# Density, lattice parameter a and birefringence in crystals of space group I-4

The density, lattice parameter a and birefringence of 7 crystals of space group I-4 were calculated with r2SCAN+D3(BJ) in the unnamed code and are tabulated below.

```
crystal     density (g/cm³)   a (Å)  birefringence, extraordinary less ordinary index
YScV2O8                4.58  4.9282                                           −0.1250
Ba2SiGeN4              6.00  5.6664                                           −0.1020
Sr2SiGeN4              5.09  5.5258                                           −0.0923
CaMgAlAgS4             2.90  5.9161                                           −0.0874
Ca2SiGeN4              3.98  5.3198                                           −0.0607
Cd2SiGeN4              6.46  4.8471                                           −0.0479
Mg2SiGeN4              3.87  4.6240                                            0.0727
```

Across the table, density does not follow birefringence in any evident way. The highest density, 6.46 g/cm³, belongs to Cd2SiGeN4, the lowest, 2.90 g/cm³, to CaMgAlAgS4.